Below are the minimum direct gap and electron affinity of 11 films with (100) faces. The values come from SCAN calculations done in VASP 6.6.1, not from measurement. We did not relax the structures with the same method: that step was done with PBE.

| crystal | crystal structure | film | minimum direct gap (eV) | electron affinity (eV) |
|---|---|---|---|---|
| In2SeS(100) | Pmn2_1 | 6.1 Å | 0.89 | 4.7 |
| Ga2O3(100) | – | 12 Å, Ga at the surface | 2.52 | 4.9 |
| SnPbSe2(100) | P4/nmm | 4.3 Å | 1.64 | 3.4 |
| Si5Ge2C(100) | I-4 | 13.2 Å | 0.58 | 4.5 |
| GaIn4As5(100) | Imm2 | 4.3 Å | 1.78 | 3.6 |
| CaMgH4(100) | P2_1/m | 5.8 Å | 3.62 | 2.8 |
| Si2Sn(100) | I-4m2 | 8.3 Å, H-capped | 1.04 | 3.7 |
| CsLiBr2(100) | P4/nmm | 15.7 Å | 4.94 | 1.4 |
| Na3HF2(100) | C2/m | 10.0 Å | 4.25 | 0.6 |
| ZnAs(100) | Pbca | 8.6 Å | 1.13 | 4.3 |
| Al2Ga3Sb2As3(100) | I-4m2 | 8.4 Å | 0.86 | 4.1 |

The largest electron affinity belongs to Ga2O3(100), at 4.9 eV. The smallest belongs to Na3HF2(100), at 0.6 eV. In most cases, the crystal with the larger minimum direct gap has the smaller electron affinity. An example that does not fit is Ga2O3(100), whose minimum direct gap (2.52 eV) is larger than that of Si2Sn(100) (1.04 eV), although its electron affinity (4.9 eV) is larger than that of Si2Sn(100) (3.7 eV).